The table lists maximum zone-centre phonon frequency without LO shift, formation energy, minimum optical phonon frequency and volume per atom for 11 crystals of four elements, calculated with PBEsol in VASP 6.6.1.

| crystal | structure | max. phonon at Γ, no LO shift (cm⁻¹) | formation energy (eV/atom) | min. optical phonon at Γ (cm⁻¹) | volume per atom (Å³) |
|---|---|---|---|---|---|
| LiNb2HO6 | R3 | 1231 | −2.30 | −1418.53 | 9.6 |
| LaAl2BiO6 | I-42m | 744 | −2.82 | −122.75 | 10.7 |
| Sc3AlInN5 | I4mm | 764 | −1.40 | −77.44 | 11.0 |
| YSc2In2N5 | Immm | 606 | −1.10 | 104.40 | 12.4 |
| Sr2ZrHfO6 | Amm2 | 788 | −3.42 | 12.74 | 14.0 |
| NaIO2F2 | Cmcm | 828 | −1.55 | 44.21 | 15.6 |
| Na2Zn2SeC | P4mm | 488 | 0.00 | 65.08 | 17.5 |
| GaIn2As2P | P-4m2 | 325 | −0.22 | 40.29 | 25.3 |
| CdPbTeS | R3m | 179 | −0.39 | 64.04 | 26.2 |
| Al3Ga2Sb4P | R3m | 412 | −0.16 | 36.21 | 27.1 |
| HgPb2TeS2 | P3m1 | 218 | −0.28 | 27.33 | 30.1 |

- As a rule, though not without exceptions, a crystal with a higher formation energy has a lower maximum zone-centre phonon frequency without LO shift.
- Na2Zn2SeC and CdPbTeS run against this: Na2Zn2SeC has the higher formation energy (0.00 eV/atom against −0.39 eV/atom), yet its maximum zone-centre phonon frequency without LO shift is higher, 488 cm⁻¹ against 179 cm⁻¹.
- The formation energy is highest for Na2Zn2SeC and lowest for Sr2ZrHfO6, at 0.00 eV/atom and −3.42 eV/atom.

Imaginary frequencies appear in the table as negative values, and their presence means the structure is not stable in this form.